Transverse speed of sound, mean nearest-neighbour distance and elastic constant C13 of crystals of space group I-4 that contain selenium

The table gives the transverse speed of sound, mean nearest-neighbour distance and elastic constant C13 calculated for 20 crystals of space group I-4 that contain selenium. The calculations were performed with the unnamed plane-wave code at the PBEsol level.

\begin{tabular}{lrrr}
\hline
crystal & transverse speed of sound (km/s) & mean nearest-neighbour distance (Å) & C13 (GPa) \\
\hline
GaCuSiSe4 & 2.3 & 2.3308 & 37.5 \\
GaCu2BSe4 & 2.6 & 2.1981 & 67.2 \\
Al4SeC2S & 4.5 & 2.0780 & 86.9 \\
GaInAg2Se4 & 1.7 & 2.4939 & 50.3 \\
AlGaCdSe4 & 2.0 & 2.4427 & 30.7 \\
LiAl2AgSe4 & 2.0 & 2.4413 & 42.2 \\
ZnCu2SiSe4 & 2.4 & 2.3482 & 61.4 \\
LiAgB2Se4 & 2.3 & 2.1944 & 59.9 \\
Ga2CdSe4 & 2.0 & 2.4523 & 30.8 \\
GaAgSiSe4 & 1.9 & 2.3564 & 32.2 \\
ZnCu2GeSe4 & 2.3 & 2.3864 & 57.6 \\
InCu2BSe4 & 2.3 & 2.2269 & 65.2 \\
ZrZnCu2Se4 & 1.5 & 2.4205 & 63.2 \\
MgGa2Se4 & 2.0 & 2.4426 & 31.0 \\
AlCu2BSe4 & 2.7 & 2.1955 & 69.6 \\
Ga2CuAgSe4 & 2.1 & 2.4287 & 55.3 \\
AlAgSiSe4 & 2.1 & 2.3584 & 32.5 \\
BeCd4Se5 & 1.9 & 2.4307 & 48.5 \\
ZnAg2SiSe4 & 1.8 & 2.3941 & 53.5 \\
MgZnCd2Se4 & 1.9 & 2.5090 & 46.5 \\
\hline
\end{tabular}

Among the crystals considered, Al4SeC2S has the highest elastic constant C13, at 86.9 GPa, while the lowest elastic constant C13, 30.7 GPa, is obtained for AlGaCdSe4. Crystals with a higher elastic constant C13 tend to have a smaller mean nearest-neighbour distance. Contrary to this tendency, GaInAg2Se4 has a higher elastic constant C13 than GaAgSiSe4 (50.3 GPa against 32.2 GPa), while its mean nearest-neighbour distance is larger (2.4939 Å against 2.3564 Å). In the series AlCu2BSe4 69.6 GPa, GaCu2BSe4 67.2 GPa, InCu2BSe4 65.2 GPa, only one element changes, moving down a group of the periodic table, and the elastic constant C13 decreases at each step. The 4 crystals that contain boron have a mean elastic constant C13 of 65.5 GPa, compared with 47.5 GPa for the others.